The band gap, electron affinity and ionisation energy of 7 sheets that contain sulfur were computed with vdW-DF-cx. SIESTA 5.4.2 was used for all runs, and the table shows the results. The structures used here were relaxed with PBE+D3(BJ) before these calculations were made.

```
crystal                   form  band gap (eV)  electron affinity (eV)  ionisation energy (eV)
SnS2                  2 layers            1.4                   5.343                    6.79
HfS2                  3 layers            1.0                   5.230                    6.25
ZrHfS4                3 layers            0.9                   5.362                    6.27
InS        parallel, S over In            1.4                   4.557                    5.97
Ti2Sn3S10             2 layers            0.7                   5.691                    6.42
WMoS4                 2 layers            1.2                   4.259                    5.49
WS2               single layer            2.0                   3.833                    5.80
```

The electron affinity is largest for Ti2Sn3S10 (5.691 eV) and smallest for WS2 (3.833 eV). Crystals with a larger electron affinity mostly have a higher ionisation energy as well. ZrHfS4 and SnS2 go against this. ZrHfS4 has a larger electron affinity (5.362 eV against 5.343 eV), yet its ionisation energy is lower (6.27 eV against 6.79 eV).